**Computed volume per atom and minimum direct gap: crystals that contain sulfur**

This page collects calculated volume per atom and minimum direct gap for 17 crystals that contain sulfur. The calculations were carried out in VASP 6.6.1 at the r2SCAN level.

```
crystal,structure,volume per atom (Å³),minimum direct gap (eV)
MgZnS2,R-3m,22.74,2.804
Zn5Se2S3,I-4m2,20.77,2.245
Ba2Na2CS,P-6m2,25.24,0.654
Ag2SO4,Fddd,13.64,1.904
AgPbAsS3,P2_1/c,23.61,1.588
Ge3TeSeS,P3m1,24.09,0.781
AlCdS2Cl,P2/m,22.91,2.062
BiSI,Pnma,32.76,2.190
ZnIn2S4,I-4,24.16,2.095
HfTiSn2S8,C2/m,22.67,0.516
NaYbS2,R-3m,21.64,3.703
ZnAlPS,R3m,19.99,2.623
Mg5Zn3Se4S4,Cm,23.07,2.484
LiInS2,I-42d,22.77,2.742
ZrHfTiSiS8,I-4,19.30,0.881
Mg2PbS3,P-3m1,20.43,2.458
CdPbSeS,P6_3mc,28.85,1.669
```

Among the listed crystals, the minimum direct gap is largest for NaYbS2, at 3.703 eV, and smallest for HfTiSn2S8, at 0.516 eV. The minimum direct gap cannot be told from the volume per atom here, since no clear relation between the two is found. AlCdS2Cl and HfTiSn2S8 have nearly the same volume per atom (22.91 Å³ and 22.67 Å³) but clearly different minimum direct gap values (2.062 eV and 0.516 eV).